For 11 point defects in crystals that contain indium, the maximum gap near the Fermi level and substitution energy were calculated with r2SCAN+rVV10. The calculations were run in the unnamed code, and the results are collected in the table.

| crystal | crystal structure | defect | max. gap near the Fermi level (eV) | substitution energy (eV) |
|---|---|---|---|---|
| Sc2InN3 | P-3m1 | O-doped, cell of 24 atoms | 1.468 | -2.3 |
| InCd2AgS4 | I-42m | Al-doped, cell of 40 atoms | 1.210 | -1.4 |
| In2O3 | R-3c | Si-doped, cell of 30 atoms | 1.592 | -0.7 |
| AlGa2In3N6 | Cm | Si-doped, cell of 36 atoms | 1.056 | -0.5 |
| InAs | wurtzite | Ga-doped, cell of 36 atoms | 0.205 | 0.0 |
| In4CuAg3Te8 | P-4 | As-doped, cell of 32 atoms | 0.448 | 0.9 |
| Mg2InAgTe4 | I-42m | Pb-doped, cell of 40 atoms | 0.903 | 1.2 |
| InP | zinc blende | B-doped, cell of 32 atoms | 1.081 | 1.4 |
| InS | Pnnm | Hg-doped, cell of 32 atoms | 0.963 | 1.8 |
| GaInO3 | P6_3/mmc | Ni-doped, cell of 40 atoms | 0.701 | 3.8 |
| ScAlGaInO6 | R3 | Zn-doped, cell of 40 atoms | 3.457 | 6.2 |

For Zn-doped ScAlGaInO6, a substitution energy of 6.2 eV is calculated, which is the highest in the table. The lowest substitution energy is that of O-doped Sc2InN3, -2.3 eV. The maximum gap near the Fermi level cannot be told from the substitution energy here, since no clear relation between the two is found. Averaged over the 3 crystals that contain gallium, the substitution energy is 3.2 eV. For the remaining crystals, the average is 0.1 eV. In the defect energies, the defects are neutral and the atoms are exchanged with the pure elements.